Table of band gaps for crystals of two elements

For 15 crystals of two elements, the band gaps were calculated with HSE06@PBE using GPAW 26.7.0. The values are given below. All structures were relaxed with PBEsol before these calculations were carried out. The column with the mean atomic mass is derived from the formula, not from the calculated results.

| crystal | mean atomic mass (u) | band gap (eV) |
|---|---|---|
| MgO (rock salt) | 20.2 | 6.47 |
| AlN (wurtzite) | 20.5 | 5.54 |
| Ta2O5 (C2/c) | 63.1 | 5.01 |
| AlN (zinc blende) | 20.5 | 4.60 |
| Li2S (antifluorite) | 15.3 | 4.32 |
| RbO (Immm) | 50.7 | 3.58 |
| SiS2 (P6_222) | 30.7 | 3.13 |
| Rb2S (Pnma) | 67.7 | 3.12 |
| B6Sb (R-3m) | 26.7 | 2.85 |
| Se2C (Ima2) | 56.7 | 1.93 |
| BAs (zinc blende) | 42.9 | 1.83 |
| HfC (P3m1) | 95.3 | 1.41 |
| In2Te3 (P6_1) | 122.5 | 1.38 |
| Si3Ge (C2/m) | 39.2 | 1.10 |
| Sr3As4 (Fdd2) | 80.4 | 1.09 |

A higher mean atomic mass mostly goes together with a smaller band gap in this table. A counterexample is given by Ta2O5 and B6Sb. Although Ta2O5 has the higher mean atomic mass (63.1 u against 26.7 u), a larger band gap is obtained for it (5.01 eV against 2.85 eV). This is also observed for Rb2S and Si3Ge. Here, Rb2S is found to have the higher mean atomic mass of the two (67.7 u, against 39.2 u for Si3Ge), but a band gap of 3.12 eV, which is larger than the 1.10 eV of Si3Ge. The largest band gap in the table is found for MgO (6.47 eV), and the smallest band gap for Sr3As4 (1.09 eV). A mean band gap of 5.02 eV is obtained for the 3 crystals that contain oxygen, compared with 2.69 eV for the others.